Work function and density of states near the Fermi level of films with (11-20) faces

Each row of the table is one of 7 films with (11-20) faces, and the columns give its work function and density of states near the Fermi level. The numbers were calculated in GPAW with rSCAN. The atomic positions and cell shapes were taken from a prior relaxation with PBEsol.

\begin{tabular}{lrrrr}
\hline
crystal & crystal structure & film & work function (eV) & DOS within 0.2 eV of the Fermi level (states/eV per atom) \\
\hline
Cu2SeBr(11-20) & R3m & 5.8 Å & 5.870 & 0.94 \\
Co2NiSiGe(11-20) & P3m1 & 7.6 Å & 4.944 & 0.92 \\
CdSnAs2(11-20) & R-3m & 8.0 Å & 4.822 & 0.44 \\
TiNbC2(11-20) & R-3m & 7.7 Å & 3.875 & 0.33 \\
TaB2(11-20) & P6/mmm & 7.7 Å & 4.801 & 0.23 \\
AlB2(11-20) & P6/mmm & 9.0 Å & 4.902 & 0.17 \\
AlWN2(11-20) & P3m1 & 7.4 Å & 3.642 & 0.14 \\
\hline
\end{tabular}

The density of states near the Fermi level ranges from 0.14 states/eV per atom for AlWN2(11-20) to 0.94 states/eV per atom for Cu2SeBr(11-20). As a rule, the density of states near the Fermi level is higher where the work function is larger. This is a tendency, not a strict law. AlB2(11-20) and TiNbC2(11-20) are an example where the tendency fails: the work function of AlB2(11-20) is larger (4.902 eV against 3.875 eV), and still its density of states near the Fermi level, 0.17 states/eV per atom, is lower than the 0.33 states/eV per atom found for TiNbC2(11-20). Co2NiSiGe(11-20) (4.944 eV) and AlB2(11-20) (4.902 eV) are close in work function, but their densities of states near the Fermi level differ clearly, at 0.92 states/eV per atom and 0.17 states/eV per atom.